Below are the longitudinal speed of sound, Poisson's ratio and transverse speed of sound of 10 crystals that contain tantalum. None of these values is measured: each was calculated with MACE-MPA-0, using MACE.

| crystal | structure | longitudinal speed of sound (km/s) | Poisson's ratio | transverse speed of sound (km/s) |
|---|---|---|---|---|
| LiTaTeO6 | Imma | 6.4 | 0.2198 | 3.838 |
| TaV2CN2 | P3m1 | 6.5 | 0.3665 | 2.977 |
| ScTaGe2O8 | I-4 | 6.8 | 0.3273 | 3.429 |
| Ta2Al5Ru | P4/mmm | 5.6 | 0.3464 | 2.722 |
| TaNb2P3 | P-3m1 | 5.6 | 0.2784 | 3.121 |
| TaVCo6 | Cmme | 5.7 | 0.3095 | 2.978 |
| Ta4NbV3C4 | Pm | 5.8 | 0.3274 | 2.938 |
| Ta3Nb3C5N | Pm | 5.9 | 0.3634 | 2.746 |
| ZrTa2NbSi8 | Amm2 | 6.6 | 0.2600 | 3.748 |
| TaSi3C4 | P3m1 | 7.8 | 0.2757 | 4.314 |

TaSi3C4 has the highest transverse speed of sound in the table, at 4.314 km/s, whereas the lowest transverse speed of sound belongs to Ta2Al5Ru, at 2.722 km/s. The transverse speed of sound and the Poisson's ratio broadly move in opposite directions. A crystal with a higher transverse speed of sound will usually have a lower Poisson's ratio, though not always. TaV2CN2 and Ta2Al5Ru go against this tendency. The transverse speed of sound is higher for TaV2CN2 (2.977 km/s) than for Ta2Al5Ru (2.722 km/s), whereas the Poisson's ratio of TaV2CN2, 0.3665, is higher than that of Ta2Al5Ru, 0.3464.